**Crystals of space group Cc: calculated band gaps**

I calculated the band gaps of 10 crystals of space group Cc with PBEsol in Quantum ESPRESSO 7.5 and list the results in the table below. For the crystal structures, I relied on a prior relaxation performed with PBE. Unlike the other columns, the mean atomic mass requires no calculation and is derived from the formula alone.

| crystal | band gap (eV) | mean atomic mass (u) |
|---|---|---|
| Si5GeN8 | 4.026 | 23 |
| SiGeN2O | 3.615 | 29 |
| Ga2PbO4 | 3.385 | 59 |
| ScAl2N3 | 2.852 | 23 |
| HfSi2N4 | 1.839 | 42 |
| GeSeS | 1.721 | 61 |
| Al3SbP2 | 1.122 | 44 |
| Si5GeP8 | 0.504 | 33 |
| ZrHf3N2 | 0.000 | 109 |
| Si5GeSb8 | 0.000 | 85 |

As a rule, though not without exceptions, the crystals with a higher mean atomic mass are those whose band gap is smaller. An exception is found for Ga2PbO4 and Si5GeP8: the mean atomic mass of Ga2PbO4 is higher (59 u against 33 u), yet its band gap is larger (3.385 eV against 0.504 eV).